### Calculated net spin moments per atom of crystals of space group I4_1/amd that contain oxygen

For 8 crystals of space group I4_1/amd that contain oxygen, the net spin moments per atom are given in the following table. The values were obtained from calculations with PBEsol in SIESTA. The column of mean atomic mass was not produced by the calculations. It is simply worked out from the formula.

| crystal | net moment per atom (μB) | mean atomic mass (u) |
|---|---|---|
| LiNiO2 | 0.0 | 24.4 |
| Fe2PO5 | 0.0 | 27.8 |
| VO2 | 0.3 | 27.6 |
| MnO2 | 1.0 | 29.0 |
| MnZnO2 | 1.2 | 38.1 |
| MnCoO2 | 1.7 | 36.5 |
| Mn3O4 | 1.8 | 32.7 |
| MnFeO2 | 2.1 | 35.7 |

A mean net spin moment per atom of 1.6 μB is found for the 5 crystals that contain manganese, and one of 0.1 μB for all the others. In general, the net spin moment per atom tends to be larger where the mean atomic mass is higher. This is a tendency, not a strict rule. The trend does not hold everywhere. Compared with Mn3O4, MnZnO2 has a higher mean atomic mass (38.1 u against 32.7 u), but its net spin moment per atom is smaller (1.2 μB against 1.8 μB).